vdW-DF-C09 calculations in SIESTA 5.4.2 supplied the densities of states near the Fermi level of the 19 crystals that contain tantalum in the following table. The crystal structures had been relaxed beforehand with PBEsol. The mean atomic mass is fixed by the composition and is not an outcome of the calculations.

| crystal | structure | mean atomic mass (u) | DOS within 0.2 eV of the Fermi level (states/eV per atom) |
|---|---|---|---|
| TaCrO4 | Cmmm | 49 | 0.127 |
| TaWSi4 | Cmmm | 80 | 0.231 |
| TaN | NiAs type | 97 | 0.256 |
| TaC | rock salt | 96 | 0.310 |
| Ta2N | P-31m | 125 | 0.344 |
| TaW3 | Cmmm | 183 | 0.370 |
| TaNbSi3C5 | P3m1 | 42 | 0.384 |
| Ta2WMo2C5 | P3m1 | 80 | 0.403 |
| TaAl6W | C2/m | 66 | 0.406 |
| TiTaAl4 | Amm2 | 56 | 0.412 |
| TaMnB2 | Amm2 | 64 | 0.554 |
| ZrTaRuN3 | P-6 | 69 | 0.580 |
| Ta2Be | I4/mcm | 124 | 0.689 |
| Ta3AlRu2 | P4/mmm | 129 | 0.689 |
| TaVSiC | R3m | 68 | 0.887 |
| TaNbCr4 | F-43m | 80 | 1.014 |
| Ti2TaMo3 | Cmmm | 94 | 1.074 |
| TaNb | P2_1/m | 137 | 1.327 |
| TaCo | WC type | 120 | 1.439 |

Whether the mean atomic mass is high or low tells little about the density of states near the Fermi level of these crystals. Of the crystals in the table, TaCo has the highest density of states near the Fermi level, at 1.439 states/eV per atom, and TaCrO4 the lowest, at 0.127 states/eV per atom. The 3 crystals that contain niobium have a mean density of states near the Fermi level of 0.908 states/eV per atom, the remainder one of 0.548 states/eV per atom.